**Crystals of three elements, with calculated mean nearest-neighbour distance, maximum zone-centre phonon frequency without LO shift, effective hole mass and minimum optical phonon frequency**

Listed below are 7 crystals of three elements together with their mean nearest-neighbour distance, maximum zone-centre phonon frequency without LO shift, effective hole mass and minimum optical phonon frequency. The values come from r2SCAN calculations performed in the unnamed code.

| crystal | structure | mean nearest-neighbour distance (Å) | max. phonon at Γ, no LO shift (cm⁻¹) | hole mass (mₑ) | min. optical phonon at Γ (cm⁻¹) |
|---|---|---|---|---|---|
| Tl3AsSe3 | R3m | 2.7315 | 243 | 0.45 | 19 |
| Ga3B2P5 | R3m | 2.1367 | 759 | 0.26 | 69 |
| HgPbTe2 | R3m | 2.9212 | 130 | 0.46 | 10 |
| Lu2YN3 | Immm | 2.3739 | 521 | 0.36 | 111 |
| CaLa2S4 | I-42d | 2.8852 | 291 | 0.85 | 81 |
| Al2AsP | R3m | 2.3947 | 422 | 0.31 | 96 |
| ScAl2N3 | P6_3mc | 1.9192 | 840 | 2.13 | 76 |

There is a general tendency for the maximum zone-centre phonon frequency without LO shift to decrease as the mean nearest-neighbour distance increases, with some departures from it. One departure concerns CaLa2S4 and Tl3AsSe3. The mean nearest-neighbour distance is 2.8852 Å for CaLa2S4 and 2.7315 Å for Tl3AsSe3, while the maximum zone-centre phonon frequency without LO shift is 291 cm⁻¹ and 243 cm⁻¹ respectively, so the maximum zone-centre phonon frequency without LO shift of CaLa2S4 is higher despite the larger mean nearest-neighbour distance. The mean nearest-neighbour distances range from 1.9192 Å for ScAl2N3 to 2.9212 Å for HgPbTe2.